### The effective electron mass and effective hole mass of sheets that contain tin

The table below gives the effective electron mass and effective hole mass of 6 sheets that contain tin, calculated with r2SCAN in VASP 6.6.1. Before these calculations, the structures had been relaxed with PBEsol, which is not the method used for the values here.

| crystal | electron mass (mₑ) | hole mass (mₑ) |
|---|---|---|
| GeSnSb4Se8 | 0.13 | 0.828 |
| HfSn3Se6S2 | 0.31 | 0.520 |
| MgSn3O4 | 0.65 | 8.927 |
| MgZnSn6O8 | 0.66 | 8.255 |
| Sn2TeSe | 0.10 | 0.089 |
| ZnSn3O4 | 0.79 | 4.809 |

In most cases, going to a crystal with a larger effective electron mass also brings a larger effective hole mass. The tendency does not hold everywhere. Take ZnSn3O4 and MgSn3O4: ZnSn3O4 has the larger effective electron mass, 0.79 mₑ against 0.65 mₑ, but its effective hole mass of 4.809 mₑ is smaller than the 8.927 mₑ of MgSn3O4.

Averaged over the 3 crystals that contain selenium, the effective electron mass is 0.18 mₑ, compared with 0.70 mₑ for the remaining ones. If we sort the table by effective electron mass, ZnSn3O4 comes out on top with 0.79 mₑ and Sn2TeSe at the bottom with 0.10 mₑ.